The table below lists the outward shift of the neighbours and maximum gap near the Fermi level of 12 point defects in crystals that contain sulfur, all calculated with PBE+D3(BJ) in CP2K 2026.2.

```
crystal     crystal structure                                                                  defect  mean outward shift of neighbours (Å)  max. gap near the Fermi level (eV)
GeSb2Te2S2                  –                S-on-Te antisite (next to 3 Sb), sheet, cell of 28 atoms                                   0.0                                0.22
Sn2Se3S                  P3m1                                             S vacancy, cell of 23 atoms                                   0.0                                0.28
SnSeS                      C2                     Sn vacancy (next to 2 S and 4 Se), cell of 23 atoms                                  -0.1                                0.34
Sb2S3                    R-3m  Sb vacancy, −0.5% biaxial strain in the (0001) plane, cell of 34 atoms                                   0.0                                0.47
Sn3SeS5                  P3m1                               S vacancy (site 1 of 5), cell of 35 atoms                                   0.0                                0.52
Sn4Se3S5                   Cm                        S-on-Se antisite (site 2 of 2), cell of 24 atoms                                   0.0                                0.54
As4Se3S3                    –                        S vacancy (site 2 of 3), sheet, cell of 29 atoms                                  -0.1                                0.61
Sb4Se3S3                   Pm                              Se vacancy (site 2 of 6), cell of 39 atoms                                  -0.1                                0.67
Sb2SeSI2               P2_1/m                                      Se-on-S antisite, cell of 24 atoms                                   0.0                                1.22
SbSI                     Pnma                                       I-on-S antisite, cell of 24 atoms                                   0.2                                1.29
GePbS3                      –                                     Pb vacancy, sheet, cell of 19 atoms                                  -0.1                                1.39
Bi2SO2                  P-3m1                                            Bi vacancy, cell of 29 atoms                                   0.3                                1.82
```

In this table the maximum gap near the Fermi level and the outward shift of the neighbours do not seem to be related in any clear way. Averaged over the 4 crystals that contain tin, the maximum gap near the Fermi level is 0.42 eV. For the rest it is 0.96 eV. In terms of maximum gap near the Fermi level, the S-on-Te antisite in GeSb2Te2S2 sits at the low end with 0.22 eV and the Bi vacancy in Bi2SO2 at the high end with 1.82 eV.